Data for crystals that contain silicon: minimum direct gap, formation energy and density

This table holds calculated minimum direct gap, formation energy and density for 14 crystals that contain silicon. I ran the calculations in CP2K 2026.2 at the PBE level.

```
crystal	structure	minimum direct gap (eV)	formation energy (eV/atom)	density (g/cm³)
HfSiO4	I4_1md	3.3	-2.92	7.271
ScTaSi2O8	I-4m2	3.8	-2.90	5.374
HfSi2Ge3	P3m1	0.4	0.23	5.180
SrSiN2	P2_1/c	3.1	-1.21	4.189
TiSiO4	Pmn2_1	1.6	-2.74	4.128
SiSnSe4	I-4	1.6	-0.37	4.122
MgSi2SnO7	C2	3.0	-2.36	3.987
ZrSi5C6	P3m1	0.7	-0.14	3.675
SiGe2SnS5	Cm	1.1	-0.27	3.657
ZnSiO3	Ibam	3.5	-2.19	3.255
TiSiN2O	Cm	2.0	-1.70	3.006
ZrSiGeO6	P2	4.6	-2.44	2.844
TiSiO4	P2_1	3.6	-2.81	2.095
TiSiO4	Pmma	3.3	-2.84	1.859
```

Crystals with a larger minimum direct gap mostly have a lower formation energy. One deviation concerns ZrSiGeO6 and HfSiO4: with 4.6 eV against 3.3 eV, ZrSiGeO6 has the larger minimum direct gap, yet its formation energy, −2.44 eV/atom, is higher than the −2.92 eV/atom of HfSiO4. The formation energy of HfSi2Ge3, 0.23 eV/atom, is the highest in the table, and that of HfSiO4, −2.92 eV/atom, is the lowest. For the crystals that contain oxygen, 9 in all, the formation energy averages −2.54 eV/atom, while the others average −0.35 eV/atom.